Crystals of space group P3m1 that contain germanium: density, minimum optical phonon frequency, maximum zone-centre phonon frequency without LO shift and mean nearest-neighbour distance

For each of 12 crystals of space group P3m1 that contain germanium, the file records the density, minimum optical phonon frequency, maximum zone-centre phonon frequency without LO shift and mean nearest-neighbour distance as calculated with PBEsol using CP2K 2026.2.

| crystal | density (g/cm³) | min. optical phonon at Γ (cm⁻¹) | max. phonon at Γ, no LO shift (cm⁻¹) | mean nearest-neighbour distance (Å) |
|---|---|---|---|---|
| SiGe2Pb | 5.86 | 27.8 | 354.99 | 2.51 |
| SiGe5 | 4.67 | 53.1 | 381.46 | 2.46 |
| SiGe3 | 4.48 | 57.5 | 381.58 | 2.44 |
| Si6GeSn5 | 4.31 | 32.4 | 450.41 | 2.50 |
| Si7Ge | 2.71 | 70.9 | 496.80 | 2.37 |
| CdGeBiN | 7.20 | 46.6 | 579.44 | 2.20 |
| Ge3C | 5.41 | 64.5 | 581.38 | 2.16 |
| CdGeSbN | 5.96 | 57.6 | 604.45 | 2.17 |
| ZrGeC2 | 5.46 | 120.2 | 653.33 | 2.05 |
| SiGe3C2 | 4.46 | -278.6 | 786.47 | 2.09 |
| SrGaGeH | 5.00 | 117.2 | 1095.46 | 2.13 |
| BaAlGeH | 4.60 | 110.8 | 1203.44 | 2.17 |

As a rule, though not without exception, a larger mean nearest-neighbour distance is accompanied by a lower maximum zone-centre phonon frequency without LO shift in this set. One counter-example is BaAlGeH, whose mean nearest-neighbour distance of 2.17 Å is larger than the 2.05 Å of ZrGeC2. Even so, its maximum zone-centre phonon frequency without LO shift is higher, at 1203.44 cm⁻¹ compared with 653.33 cm⁻¹. Ge3C and BaAlGeH have nearly the same mean nearest-neighbour distance (2.16 Å and 2.17 Å) but clearly different values of maximum zone-centre phonon frequency without LO shift (581.38 cm⁻¹ and 1203.44 cm⁻¹). Of the crystals listed, ZrGeC2 has the smallest mean nearest-neighbour distance (2.05 Å) and SiGe2Pb the largest (2.51 Å). In the phonon frequency table, a negative entry stands for an imaginary frequency. Such a frequency means that the structure is unstable in the form given.